On the gap between filled and empty levels and maximum atomic spin moment of point defects in crystals that contain oxygen

The table lists the gap between filled and empty levels and maximum atomic spin moment of 8 point defects in crystals that contain oxygen, calculated with PBE in CP2K. The geometries come from an earlier relaxation with LDA.

```
crystal       crystal structure                                                               defect  gap between filled and empty levels (eV)  max. spin moment of an atom (μB)
Ba2Sr2RuMoO8               Amm2                           Ba vacancy (site 2 of 2), cell of 27 atoms                                       0.0                             0.000
SiO2                     P3_221                                           Sb-doped, cell of 27 atoms                                       0.7                             0.505
YAl3O6                       R3                           Al vacancy (site 1 of 3), cell of 39 atoms                                       0.1                             0.454
Al3GaO6                      R3                                           Ge-doped, cell of 40 atoms                                       0.3                             0.622
ZrGeO4                     F222  As-doped, +1.5% biaxial strain in the (110) plane, cell of 30 atoms                                       0.8                             0.857
TaNbO5                       Pm                                            N-doped, cell of 28 atoms                                       0.8                             0.826
LiAlC2O6                    R-3                                            N-doped, cell of 40 atoms                                       1.6                             0.898
Ta2O5                      Cmmm                                                                20% N                                       0.1                             0.768
```

The gap between filled and empty levels and the maximum atomic spin moment mostly rise together: crystals with a larger gap between filled and empty levels usually show a larger maximum atomic spin moment. The tendency does not hold for Sb-doped SiO2 and Ta2O5 with 20% N. Although Sb-doped SiO2 has a larger gap between filled and empty levels (0.7 eV, compared with 0.1 eV), its maximum atomic spin moment is smaller: 0.505 μB against 0.768 μB. Of the crystals in the table, N-doped LiAlC2O6 has the largest maximum atomic spin moment, 0.898 μB, and the Ba vacancy in Ba2Sr2RuMoO8 the smallest maximum atomic spin moment, 0.000 μB.